### Table of volume per atom and minimum optical phonon frequency for crystals of space group P-3m1

This log entry collects the volume per atom and minimum optical phonon frequency of 12 crystals of space group P-3m1, calculated at the PET-MAD-S 1.6 level in UPET 0.3.1.

```
crystal     volume per atom (Å³)  min. optical phonon at Γ (cm⁻¹)
Hg3Se2S                    22.99                             -106
Lu2GaInSe6                 27.75                              -29
KTlCl2                     32.28                               44
Cd3TeS2                    22.61                               53
CaZn2Sb2                   25.45                               54
Mg2PbSe3                   23.41                               57
K2PdC2                     23.77                               66
CaAg2S2                    20.85                               72
La2O3                      16.30                               92
Mg3As2                     21.15                              115
Sc2GaN3                    10.63                              117
Hf2CN                      12.03                              126
```

At the top of the range sits KTlCl2, with a volume per atom of 32.28 Å³. Sc2GaN3 is at the bottom with 10.63 Å³. On the whole, minimum optical phonon frequency and volume per atom move in opposite directions. Where the minimum optical phonon frequency is higher, the volume per atom is mostly smaller. Not every pair follows the tendency. The minimum optical phonon frequency of CaZn2Sb2 is higher than that of Hg3Se2S (54 cm⁻¹ versus -106 cm⁻¹), while its volume per atom of 25.45 Å³ is larger than the 22.99 Å³ of Hg3Se2S. Also off the trend are K2PdC2 and Cd3TeS2. The minimum optical phonon frequency of K2PdC2 is higher (66 cm⁻¹ against 53 cm⁻¹), while its volume per atom is larger than that of Cd3TeS2 (23.77 Å³ against 22.61 Å³). In this table, a minus sign on a phonon frequency means that the frequency is imaginary, and with such a mode the structure cannot be stable in its present form.